## Carbon vacancies: density of states near the Fermi level and defect formation energy

The table below lists the density of states near the Fermi level and defect formation energy of 9 carbon vacancies, all calculated at the PBEsol level with Quantum ESPRESSO.

```
crystal,crystal structure,defect,DOS within 0.4 eV of the Fermi level (states/eV per atom),defect formation energy (eV)
VC,rock salt,"C vacancy, cell of 31 atoms",0.521,-0.5
TiC,P6_3/mmc,"C vacancy, cell of 31 atoms",0.234,1.7
ZrHf4C5,R-3m,"C vacancy (site 3 of 3), cell of 29 atoms",0.147,1.1
Ti2CN,P-3m1,"C vacancy (site 2 of 2), cell of 47 atoms",0.326,1.1
Zr3HfC3N,R3m,"C vacancy (site 2 of 3), cell of 31 atoms",0.228,1.5
TaSiC2,P6_3mc,"C vacancy (next to 3 Si and 1 Ta), cell of 31 atoms",0.412,1.8
ZrTa3C4,Pm-3m,"C vacancy (next to 4 Ta and 2 Zr), cell of 31 atoms",0.308,0.6
Si4GeC,P3m1,"C vacancy, cell of 23 atoms",0.189,-1.2
Zr2HfCN2,P-3m1,"C vacancy, cell of 23 atoms",0.286,1.7
```

One looks in vain here for a systematic link between the density of states near the Fermi level and the defect formation energy. The density of states near the Fermi level ranges from 0.147 states/eV per atom for the C vacancy in ZrHf4C5 to 0.521 states/eV per atom for the C vacancy in VC. The 3 crystals that contain hafnium have a mean density of states near the Fermi level of 0.220 states/eV per atom, the remainder one of 0.332 states/eV per atom. All defects considered are neutral. Their energies are taken with respect to exchange of atoms with the pure elements.